Crystals that contain nitrogen: densities of states near the Fermi level

I ran r2SCAN+SOC calculations in the unnamed code for 19 crystals that contain nitrogen, and the table collects the resulting densities of states near the Fermi level. Before these calculations, the structures had been relaxed with a different method, PBE. The mean atomic mass in the table is not a calculated result. It follows directly from the formula.

| crystal | structure | mean atomic mass (u) | DOS within 0.2 eV of the Fermi level (states/eV per atom) |
|---|---|---|---|
| ZrNb2V2N5 | Imm2 | 44.9 | 0.527 |
| VW2N3 | Amm2 | 76.8 | 0.499 |
| ZrNb2Ru2N5 | Imm2 | 54.9 | 0.466 |
| Sr4In2PN | Amm2 | 78.1 | 0.461 |
| Sc2CN | P4/mmm | 29.0 | 0.431 |
| ZrHfN | Pmn2_1 | 94.6 | 0.417 |
| Ti3WCN | Imm2 | 58.9 | 0.391 |
| HfTiN2 | Pmmn | 63.6 | 0.367 |
| AlWMo2N4 | Cm | 57.3 | 0.353 |
| HfN | rock salt | 96.2 | 0.298 |
| HfTiCN | R3m | 63.1 | 0.297 |
| Hf2TiCN2 | I4/mmm | 74.1 | 0.270 |
| NbN | wurtzite | 53.5 | 0.263 |
| TaMoCN | P3m1 | 75.7 | 0.237 |
| AlGaSbN | P3m1 | 58.1 | 0.232 |
| TaN | wurtzite | 97.5 | 0.189 |
| AlInSbN | P3m1 | 69.4 | 0.181 |
| Al2Ga2AsN3 | Cm | 38.8 | 0.046 |
| TaN | WC type | 97.5 | 0.019 |

For these crystals, knowing the density of states near the Fermi level does not help much in guessing the mean atomic mass. Splitting the table helps here: the 3 crystals that contain tantalum average 0.148 states/eV per atom in density of states near the Fermi level, the others 0.344 states/eV per atom.

Some of these crystals exist only on paper, and calculations like these do not show whether all of them can be made.